### Crystals that contain fluorine and their maximum zone-centre phonon frequency without LO shift, mean nearest-neighbour distance and band gap

Below are the maximum zone-centre phonon frequency without LO shift, mean nearest-neighbour distance and band gap of 13 crystals that contain fluorine. All values come from PBEsol calculations run in VASP 6.6.1.

```
crystal    structure  max. phonon at Γ, no LO shift (cm⁻¹)  mean nearest-neighbour distance (Å)  band gap (eV)
NbAlF8          Amm2                                864.33                                1.765            4.3
Li2HfF6        P-31m                                590.73                                2.003            7.6
CaSnF6         Fm-3m                                612.06                                2.012            5.6
MgMnF4          Cmmm                                489.92                                2.014            2.2
K2NiF6         Fm-3m                                640.54                                2.026            1.7
Mg2SnF6        P-62m                                455.03                                2.054            3.9
InOF            Fddd                                595.64                                2.145            1.4
Rb2NaRhF6      Fm-3m                                542.75                                2.212            1.9
Cd3Br4F2      I4/mmm                                504.10                                2.419            1.7
AgF        CsCl type                                155.41                                2.557            0.0
BaCuTeF       P4/nmm                                245.33                                2.636            0.9
Cs2NaF3        P-3m1                                282.89                                2.722            5.5
PbIF          P4/nmm                                265.58                                2.805            1.8
```

In general, the mean nearest-neighbour distance is smaller where the maximum zone-centre phonon frequency without LO shift is higher, with some exceptions. Against this trend, K2NiF6 has a higher maximum zone-centre phonon frequency without LO shift than Li2HfF6 (640.54 cm⁻¹ and 590.73 cm⁻¹), but its mean nearest-neighbour distance of 2.026 Å is larger than the 2.003 Å of Li2HfF6. Another exception concerns InOF and MgMnF4. With 595.64 cm⁻¹ against 489.92 cm⁻¹, InOF has the higher maximum zone-centre phonon frequency without LO shift of the two, but its mean nearest-neighbour distance (2.145 Å) is larger than that of MgMnF4 (2.014 Å).